## Crystals of space group C2/m: effective hole mass and band gap

Calculations with PBEsol in FLEUR give the effective hole mass and band gap of the 12 crystals of space group C2/m shown in the table. The mean atomic mass is not a result of the calculations. It follows directly from the chemical formula.

| crystal | hole mass (mₑ) | band gap (eV) | mean atomic mass (u) |
|---|---|---|---|
| Li3Al2GaO6 | 1.336 | 5.163 | 20.0 |
| Si3GeO8 | 1.318 | 3.850 | 23.7 |
| Sc3GaN4 | 0.461 | 0.499 | 32.6 |
| Sc3InN4 | 0.742 | 0.930 | 38.2 |
| YSc4InN6 | 0.467 | 0.731 | 39.0 |
| Zr2HfTiO8 | 2.156 | 2.511 | 44.7 |
| Y2ScInN4 | 0.678 | 0.870 | 49.2 |
| Sc3BiN4 | 0.409 | 0.570 | 50.0 |
| ScGaIn4N6 | 0.588 | 0.477 | 54.8 |
| ScBiN2 | 0.389 | 0.305 | 70.5 |
| Cs3I2Br | 1.084 | 3.830 | 122.1 |
| Pb5Te4S | 0.108 | 0.480 | 157.8 |

Of all entries, Zr2HfTiO8 has the largest effective hole mass (2.156 mₑ) and Pb5Te4S the smallest (0.108 mₑ). The effective hole mass and the band gap tend to rise together: where the effective hole mass is larger, the band gap is usually larger too. An exception: ScGaIn4N6 has a larger effective hole mass than Sc3BiN4 (0.588 mₑ and 0.409 mₑ), but the band gap of ScGaIn4N6, 0.477 eV, is smaller than that of Sc3BiN4, 0.570 eV. Split the table into the 3 crystals that contain oxygen and the rest. The mean effective hole mass is 1.603 mₑ for the first group and 0.547 mₑ for the second.